## Results for crystals of two elements: mean nearest-neighbour distance and maximum zone-centre phonon frequency without LO shift

The following table gives calculated values of the mean nearest-neighbour distance and maximum zone-centre phonon frequency without LO shift for 11 crystals of two elements. All calculations were carried out with SevenNet-l3i5 in SevenNet.

```
crystal,mean nearest-neighbour distance (Å),"max. phonon at Γ, no LO shift (cm⁻¹)"
RbO3 (I4/mcm),1.7905,1000.13
HfO2 (I4_1/amd),2.0665,616.88
ScC (rock salt),2.3409,448.20
Al5Co (I4/mcm),2.5097,407.60
Cr2Al (I4/mmm),2.4637,382.51
TaSi (rock salt),2.5708,382.50
Co7Ru (Amm2),2.4840,282.27
MnNi (P4/mmm),2.5265,222.70
LaMg7 (P4/mmm),3.1861,203.93
NbW (Cmmm),2.8016,181.70
Pt2Rh (CdI2 type),2.7508,176.05
```

The values of the mean nearest-neighbour distance spanned the range between RbO3, with 1.7905 Å, and LaMg7, with 3.1861 Å. As a tendency, the maximum zone-centre phonon frequency without LO shift decreased across the table as the mean nearest-neighbour distance increased. This did not hold for LaMg7 and Pt2Rh. The mean nearest-neighbour distance of LaMg7 was larger (3.1861 Å against 2.7508 Å), while its maximum zone-centre phonon frequency without LO shift was higher (203.93 cm⁻¹ against 176.05 cm⁻¹).